**A look at lattice parameter c and minimum direct gap in crystals of space group I-42d that contain sulfur**

For 8 crystals of space group I-42d that contain sulfur, the lattice parameter c and minimum direct gap listed here come from calculations with PBE, carried out in Quantum ESPRESSO.

| crystal | c (Å) | minimum direct gap (eV) |
|---|---|---|
| CdBi2S4 | 8.27 | 1.39 |
| AgBS2 | 8.68 | 2.24 |
| SiS2 | 8.72 | 3.30 |
| AuBS2 | 9.02 | 1.55 |
| La2CdS4 | 9.02 | 1.76 |
| GeS2 | 9.09 | 2.54 |
| SnS2 | 9.86 | 1.88 |
| MnCdS2 | 11.33 | 1.53 |

Of all the crystals listed, SiS2 has the largest minimum direct gap, namely 3.30 eV, and CdBi2S4 the smallest, namely 1.39 eV. No consistent relation between the lattice parameter c and the minimum direct gap emerges from these values. Close as AuBS2 and GeS2 are in lattice parameter c (9.02 Å and 9.09 Å), they stand well apart in minimum direct gap: 1.55 eV for AuBS2, 2.54 eV for GeS2.